**Silicon vacancies, calculated outward shift of the neighbours and maximum shift of a host atom**

Below are the calculated outward shift of the neighbours and maximum shift of a host atom of 10 silicon vacancies. All values were obtained with r2SCAN in VASP.

| crystal | crystal structure | defect | mean outward shift of neighbours (Å) | max. shift of a host atom (Å) |
|---|---|---|---|---|
| SiC | P3m1 | Si vacancy (site 5 of 5), cell of 39 atoms | 0.263 | 0.3 |
| SiO2 | P4_2/mnm | Si vacancy, cell of 23 atoms | 0.116 | 0.1 |
| HfTaSi2 | P4/mmm | Si vacancy (next to 4 Hf and 2 Ta), cell of 31 atoms | 0.048 | 0.1 |
| Mg2Si | antifluorite | Si vacancy, cell of 23 atoms | -0.031 | 0.0 |
| Ti3IrSi4 | Pm | Si vacancy (site 4 of 4), cell of 31 atoms | -0.034 | 0.2 |
| Si5C3 | P-43m | Si vacancy (next to 4 Si), cell of 31 atoms | -0.115 | 0.1 |
| Si10Ge12SnPb | P1 | Si vacancy (site 6 of 10), cell of 23 atoms | -0.277 | 0.5 |
| SiSn7 | P3m1 | Si vacancy, cell of 31 atoms | -0.419 | 1.5 |
| Si6Ge5Sn | P3m1 | Si vacancy (site 2 of 6), cell of 35 atoms | -0.544 | 2.1 |
| Si2PbC3 | P3m1 | Si vacancy (site 1 of 4), cell of 35 atoms | -0.765 | 2.1 |

Averaged over the 3 crystals that contain tin, the maximum shift of a host atom is 1.4 Å, against 0.4 Å for the rest. Crystals with a larger outward shift of the neighbours tend to have a smaller maximum shift of a host atom. The tendency does not hold for the Si vacancy in SiC and the Si vacancy in Mg2Si. Although the Si vacancy in SiC has the larger outward shift of the neighbours, 0.263 Å compared with -0.031 Å, its maximum shift of a host atom of 0.3 Å is larger than the 0.0 Å of the Si vacancy in Mg2Si.